# Computed bulk modulus, shear modulus, lattice parameter a and elastic constant C44 for a set of crystals of space group Pm-3m that contain nitrogen

In this example, 9 crystals of space group Pm-3m that contain nitrogen are compared. Their bulk modulus, shear modulus, lattice parameter a and elastic constant C44 were calculated with SevenNet-l3i5, using SevenNet.

| crystal | bulk modulus (GPa) | shear modulus (GPa) | a (Å) | C44 (GPa) |
|---|---|---|---|---|
| Ca3AsN | 52.84 | 39.64 | 4.77 | 36.9 |
| Ca3AuN | 53.40 | 28.14 | 4.84 | 24.2 |
| Mg4N | 67.40 | 31.60 | 4.36 | 29.7 |
| Y3AlN4 | 158.93 | 102.81 | 4.80 | 108.0 |
| Ho3ScN4 | 170.37 | 117.22 | 4.80 | 118.8 |
| Sc3AlN4 | 203.87 | 134.92 | 4.44 | 152.2 |
| Co4N | 204.02 | 46.46 | 3.73 | 45.2 |
| VCo3N | 219.08 | 63.90 | 3.71 | 67.6 |
| Al3NiN | 235.12 | 63.68 | 3.90 | 52.1 |

As a rule, crystals with a higher bulk modulus are seen to have a smaller lattice parameter a, although there are exceptions. The trend does not hold everywhere. Compared with Mg4N, Ho3ScN4 has a higher bulk modulus (170.37 GPa against 67.40 GPa), but its lattice parameter a is larger (4.80 Å against 4.36 Å). The smallest lattice parameter a in this set, 3.71 Å, belongs to VCo3N, and the largest lattice parameter a, 4.84 Å, belongs to Ca3AuN.